Values of substitution energy, distance to the site's neighbours and change in volume per atom were computed with PBEsol in the unnamed code for 13 aluminium-doped crystals. They are listed below.

| crystal | crystal structure | defect | substitution energy (eV) | mean distance to neighbours (Å) | change in volume (%) |
|---|---|---|---|---|---|
| Ba2ZnAsN | P2_1/m | Al-doped, cell of 40 atoms | -0.39 | 1.80 | 0.168 |
| CoPtO2 | R-3m | Al-doped, cell of 28 atoms | -2.74 | 1.92 | -0.421 |
| CoNi2S4 | spinel | Al-doped, cell of 28 atoms | -0.21 | 2.24 | 3.182 |
| CdP2 | Pna2_1 | Al-doped, cell of 24 atoms | 0.35 | 2.42 | -1.541 |
| Co | hcp | Al-doped, cell of 36 atoms | -0.89 | 2.49 | 0.487 |
| FeCoNi | I4mm | Al-doped, cell of 27 atoms | -1.27 | 2.50 | 0.469 |
| ScZrAgSe4 | Imma | Al-doped, cell of 28 atoms | 2.48 | 2.57 | -1.001 |
| In2SbAs | P-4m2 | Al-doped, cell of 32 atoms | -0.21 | 2.59 | -1.215 |
| TiTa2Si2 | P4/mbm | Al-doped, cell of 30 atoms | 1.11 | 2.62 | 0.633 |
| Rh | fcc | Al-doped, cell of 27 atoms | -1.79 | 2.66 | -0.004 |
| FeIr4 | I4/m | Al-doped, cell of 30 atoms | -1.19 | 2.69 | 0.571 |
| CaPd5Se | P4/mmm | Al-doped, cell of 28 atoms | -0.39 | 2.77 | -1.959 |
| Ti | hcp | Al-doped, cell of 36 atoms | -0.94 | 2.85 | -0.284 |

The substitution energy is highest for Al-doped ScZrAgSe4 (2.48 eV) and lowest for Al-doped CoPtO2 (-2.74 eV). No clear relation between the substitution energy and the change in volume per atom can be seen in this table. Only neutral defects are considered, with energies given for exchange of atoms with the pure elements.